# Table of mean nearest-neighbour distance and density for crystals that contain selenium

For 18 crystals that contain selenium, the table gives the mean nearest-neighbour distance and density as calculated with rev-vdW-DF2 using VASP 6.6.1.

| crystal | mean nearest-neighbour distance (Å) | density (g/cm³) |
|---|---|---|
| SnPbTeSe (R3m) | 3.0856 | 7.178 |
| Bi2Sb2Te3SeS2 (Cm) | 2.8448 | 6.573 |
| Sn2Pb2Se3S (Pm) | 2.8355 | 6.853 |
| MnBi2Se4 (R-3m) | 2.7992 | 7.129 |
| Zr3WTe7Se (Pm) | 2.7968 | 6.966 |
| Zr4Te5Se3 (Pm) | 2.7902 | 6.002 |
| Cd3Sn5Se8 (Fmm2) | 2.7777 | 5.946 |
| Ba2Ge2Se3S3 (C2/m) | 2.7609 | 5.068 |
| In2TeSe (Cm) | 2.7293 | 5.475 |
| Ge3SnTe2Se2 (Pm) | 2.7098 | 5.817 |
| NbMo2Te4Se2 (P3m1) | 2.6902 | 7.088 |
| MoSnSe4 (P-6m2) | 2.6584 | 6.394 |
| Ge3SnSe4 (Cc) | 2.6140 | 5.526 |
| PtWTe2Se2 (P2/m) | 2.6134 | 9.041 |
| HfTiSe4 (P2/m) | 2.5935 | 6.500 |
| GeSe (Cmcm) | 2.5294 | 5.482 |
| NbPtSe2S2 (P-6m2) | 2.5221 | 7.108 |
| W4TeSe4S3 (P3m1) | 2.5116 | 8.766 |

Sorting the table by density leaves the mean nearest-neighbour distance without a clear pattern. PtWTe2Se2 has the highest density in the table (9.041 g/cm³). The lowest belongs to Ba2Ge2Se3S3 (5.068 g/cm³). Averaged over the 3 crystals that contain tungsten, the density is 8.258 g/cm³, against 6.276 g/cm³ for the rest.